The table lists the work function and density of states near the Fermi level of 14 films that contain tantalum, calculated with PBE in CP2K. The calculations were performed on structures relaxed beforehand with LDA.

```
crystal         crystal structure    film  work function (eV)  DOS within 0.2 eV of the Fermi level (states/eV per atom)
TiTaW2(010)                  Cmm2   9.0 Å               4.742                                                       1.21
TaNbN2(100)                  Imm2   8.7 Å               4.282                                                       0.52
TaMoN2(10-10)               P-3m1   9.9 Å               4.274                                                       0.39
Ta5VC6(100)                  C2/m  13.2 Å               3.659                                                       0.30
TaNb2CN2(010)                Immm   6.6 Å               3.279                                                       0.61
TiTaGe2(010)                 Amm2   4.5 Å               3.596                                                       0.98
TaMo4(010)                   Fmmm   8.9 Å               4.367                                                       0.88
TaNbAsP(100)                 Imm2  10.0 Å               4.656                                                       0.53
TaN(10-10)                  P-62m  16.3 Å               4.363                                                       0.23
TaAl2Ni(100)                I-4m2   7.5 Å               4.221                                                       0.77
TaNbC2(11-20)                R-3m   7.8 Å               3.997                                                       0.46
Ta2NbC3(10-10)              P-3m1   5.4 Å               4.354                                                       0.35
TaRuO4(100)                  Cmmm   6.4 Å               4.881                                                       0.80
TiTaSi2(100)                 Cmmm  10.5 Å               4.193                                                       0.63
```

Density of states near the Fermi level and work function do not appear to be related in any clear way here. Averaged over the 4 crystals that contain carbon, the work function is 3.822 eV. For the remaining crystals the mean is 4.357 eV.